Summary of minimum direct gap and ionisation energy for films that contain strontium

Below are 13 films that contain strontium. Their minimum direct gap and ionisation energy were calculated using PBEsol as implemented in CP2K. All structures were relaxed with r2SCAN before these calculations.

| crystal | crystal structure | film | minimum direct gap (eV) | ionisation energy (eV) |
|---|---|---|---|---|
| RbSrCO3F(11-20) | P-6m2 | 10.5 Å | 3.64 | 5.21 |
| Sr3P4(010) | Fdd2 | 4.3 Å | 1.32 | 3.30 |
| Sr2MgWO6(100) | I4/m | 5.5 Å | 2.80 | 4.94 |
| Sr2ZrTiO6(100) | I4/m | 11.2 Å | 2.95 | 6.26 |
| SrCaSb(100) | I4/mmm | 4.8 Å | 0.35 | 2.42 |
| SrF2(111) | fluorite | 13.2 Å | 6.60 | 7.81 |
| Sr3CrN3(0001) | P6_3/m | 5.2 Å | 0.54 | 2.20 |
| Sr2HfSiO6(110) | Fm-3m | 5.5 Å | 1.57 | 4.83 |
| BaSrO2(11-20) | P-6m2 | 9.1 Å | 1.06 | 2.15 |
| BaSrCa2Sb2O(100) | I4mm | 4.8 Å | 0.88 | 2.41 |
| Sr2PdO3(001) | Immm | 12.7 Å | 0.40 | 2.75 |
| Sr2TaGaO6(100) | I4/m | 11.1 Å | 3.27 | 5.89 |
| SrZrO3(001) | Pnma | 11.5 Å | 3.76 | 5.77 |

In most cases a crystal with a larger minimum direct gap also has a higher ionisation energy. One exception is BaSrO2(11-20), whose minimum direct gap of 1.06 eV is larger than the 0.35 eV of SrCaSb(100), whilst its ionisation energy, 2.15 eV, is lower than 2.42 eV. SrF2(111) has the largest minimum direct gap in the table (6.60 eV), and SrCaSb(100) the smallest minimum direct gap (0.35 eV).